Maximum zone-centre phonon frequency without LO shift, longitudinal speed of sound and elastic constant C12 across crystals of space group P4/mmm

The table below lists the maximum zone-centre phonon frequency without LO shift, longitudinal speed of sound and elastic constant C12 of 12 crystals of space group P4/mmm, all calculated with PBEsol in the unnamed plane-wave code.

```
crystal	max. phonon at Γ, no LO shift (cm⁻¹)	longitudinal speed of sound (km/s)	C12 (GPa)
ZrTaCN	611	7.16	250
TiNbAsC	420	7.05	175
CoRuMo2	254	6.53	110
Al5AgWMo	357	6.27	151
TaAl6W	370	6.10	144
Nb5WMo4	261	5.79	155
Al5RuW2	377	5.72	178
MgZr2As3Cl	268	5.32	91
MgZr2Ti	253	5.02	34
TaRu	156	4.99	195
TiAg3	225	4.26	87
In4CoPd	196	4.05	74
```

Longitudinal speed of sound and maximum zone-centre phonon frequency without LO shift tend to move together here. The crystals with a higher longitudinal speed of sound mostly show a higher maximum zone-centre phonon frequency without LO shift. Compare CoRuMo2 and Al5RuW2: CoRuMo2 has a longitudinal speed of sound of 6.53 km/s and Al5RuW2 one of 5.72 km/s, so CoRuMo2 has the higher longitudinal speed of sound. Its maximum zone-centre phonon frequency without LO shift is lower, though: 254 cm⁻¹ for CoRuMo2, 377 cm⁻¹ for Al5RuW2. Of all the crystals here, In4CoPd has the lowest longitudinal speed of sound, 4.05 km/s, and ZrTaCN the highest, 7.16 km/s. A similar longitudinal speed of sound doesn't mean a similar maximum zone-centre phonon frequency without LO shift. ZrTaCN has 7.16 km/s and TiNbAsC has 7.05 km/s, but their maximum zone-centre phonon frequency without LO shift comes out at 611 cm⁻¹ and 420 cm⁻¹.